Computed formation energy and mean nearest-neighbour distance across crystals of space group P6_3/mmc

We calculate formation energy and mean nearest-neighbour distance for 14 crystals of space group P6_3/mmc with PET-OMAD-S, using UPET, and list them below. Unlike the other values, the mean atomic mass follows directly from the formula.

\begin{tabular}{lrrr}
\hline
crystal & formation energy (eV/atom) & mean nearest-neighbour distance (Å) & mean atomic mass (u) \\
\hline
LiMg2Pt & -0.48 & 2.65 & 62.7 \\
Zr3Al3C5 & -0.60 & 2.14 & 37.7 \\
Mg3Sn & -0.14 & 3.14 & 47.9 \\
PbHCl & -0.42 & 2.54 & 81.2 \\
Mg3Au & -0.39 & 2.73 & 67.5 \\
BaGe & 0.21 & 3.23 & 105.0 \\
HfPd3 & -0.89 & 2.77 & 124.4 \\
Nb4AlC3 & -0.62 & 2.27 & 54.3 \\
LiInSn & -0.20 & 2.99 & 80.2 \\
Rh3Mo & -0.28 & 2.67 & 101.2 \\
MgB & 0.23 & 2.04 & 17.6 \\
Zn2Ag & -0.07 & 2.61 & 79.5 \\
VZn3N3 & -0.24 & 1.87 & 41.3 \\
InN & 0.40 & 2.34 & 64.4 \\
\hline
\end{tabular}

The mean nearest-neighbour distance is largest for BaGe, at 3.23 Å, and smallest for VZn3N3, at 1.87 Å. Sorting by mean nearest-neighbour distance roughly sorts by mean atomic mass too: the larger the mean nearest-neighbour distance, the higher the mean atomic mass, on the whole. Compare Mg3Sn with PbHCl: the mean nearest-neighbour distance of Mg3Sn is larger at 3.14 Å (against 2.54 Å), but its mean atomic mass of 47.9 u is lower than the 81.2 u of PbHCl.